Ionisation energy, electron affinity and band gap of films that contain aluminium

The table lists ionisation energy, electron affinity and band gap for 9 films that contain aluminium, all calculated with LDA in SIESTA. Structures were relaxed beforehand with PBE.

| crystal | crystal structure | film | ionisation energy (eV) | electron affinity (eV) | band gap (eV) |
|---|---|---|---|---|---|
| AlAs(110) | zinc blende | 14.2 Å | 5.42 | 4.57 | 0.848 |
| AlInCu2Se4(11-20) | P-3m1 | 9.9 Å | 5.64 | 5.07 | 0.567 |
| GaAlAs2(100) | P-4m2 | 10.2 Å | 5.21 | 4.42 | 0.788 |
| Al2O3(0001) | R-3c | 13.1 Å | 6.93 | 2.04 | 4.886 |
| Al2Ga3As5(100) | Imm2 | 6.1 Å | 5.28 | 4.93 | 0.345 |
| InAlSb2(11-20) | R3m | 9.1 Å | 4.84 | 3.96 | 0.879 |
| AlP(11-20) | wurtzite | 11.7 Å | 5.70 | 3.94 | 1.766 |
| AlGaO3(100) | C2/m | 5.9 Å | 7.23 | 4.41 | 2.825 |
| HfAl2PbO6(11-20) | P-3m1 | 3.5 Å | 5.57 | 2.89 | 2.679 |

The electron affinity broadly runs against the band gap: a larger band gap usually comes with a smaller electron affinity. The trend fails for AlGaO3(100) and AlP(11-20). Although the band gap of AlGaO3(100) is larger (2.825 eV, against 1.766 eV), its electron affinity is larger, at 4.41 eV against 3.94 eV. Taking only the 3 crystals that contain oxygen gives a mean electron affinity of 3.11 eV. All other entries give 4.48 eV.